Calculated density, net spin moment per atom and mean nearest-neighbour distance of crystals that contain chromium

For this part of the work we calculated the density, net spin moment per atom and mean nearest-neighbour distance of 9 crystals that contain chromium, using LDA as implemented in VASP, and the results are collected in the table below. We list the mean atomic mass only for reference, since it follows from the chemical formula and not from the calculations.

\begin{tabular}{lrrrr}
\hline
crystal & density (g/cm³) & net moment per atom (μB) & mean nearest-neighbour distance (Å) & mean atomic mass (u) \\
\hline
CrCl2 (Pnn2) & 3.6 & 0.00 & 2.33 & 41.0 \\
Cr2As (P4/nmm) & 8.1 & 0.00 & 2.40 & 59.6 \\
Cr2MoO9 (P4/mmm) & 4.0 & 0.05 & 1.80 & 28.7 \\
TaNbCrC3 (P3m1) & 10.0 & 0.22 & 2.13 & 60.3 \\
TiCrIn2O6 (P-6m2) & 6.2 & 0.30 & 1.98 & 42.5 \\
Ti2NbVCr2N6 (P-3m1) & 6.6 & 0.30 & 2.05 & 35.6 \\
HfTaCrN3 (P3m1) & 12.8 & 0.31 & 2.12 & 75.6 \\
CrAgTeSe (R3m) & 7.1 & 0.75 & 2.58 & 91.6 \\
CrCo2Si (Heusler) & 7.8 & 0.99 & 2.39 & 49.5 \\
\hline
\end{tabular}

In most cases, the crystals whose mean nearest-neighbour distance is larger are also those whose mean atomic mass is higher. Against this trend, CrCo2Si combines a larger mean nearest-neighbour distance than HfTaCrN3 (2.39 Å versus 2.12 Å) with a mean atomic mass that is lower (49.5 u versus 75.6 u). The mean nearest-neighbour distance ranges from 1.80 Å for Cr2MoO9 up to 2.58 Å for CrAgTeSe.